Calculated effective hole mass, density and band gap for crystals that contain hafnium

I calculated the effective hole mass, density and band gap of 6 crystals that contain hafnium with PBEsol in GPAW, and the results are in the table below.

| crystal | structure | hole mass (mₑ) | density (g/cm³) | band gap (eV) |
|---|---|---|---|---|
| HfSn3O6 | P4/mmm | 0.40 | 7.696 | 1.75 |
| HfNiSi | half-Heusler | 0.71 | 9.344 | 0.72 |
| Hf5SiN8 | F-43m | 0.72 | 9.956 | 0.97 |
| HfTiS4 | I4_1/amd | 0.87 | 4.524 | 1.09 |
| HfCd2GeO6 | R3 | 2.20 | 8.293 | 2.11 |
| ZrHfSi2O8 | I-4m2 | 2.33 | 5.767 | 4.76 |

There is a general tendency for the effective hole mass and the band gap to rise together, though not in every case. Compare Hf5SiN8 and HfSn3O6: the effective hole mass is larger for Hf5SiN8 (0.72 mₑ, against 0.40 mₑ), but the band gap is smaller (0.97 eV, against 1.75 eV).

The 3 crystals that contain oxygen have a mean band gap of 2.87 eV, the others one of 0.93 eV. Of all the crystals here, ZrHfSi2O8 has the largest band gap (4.76 eV), while HfNiSi has the smallest (0.72 eV).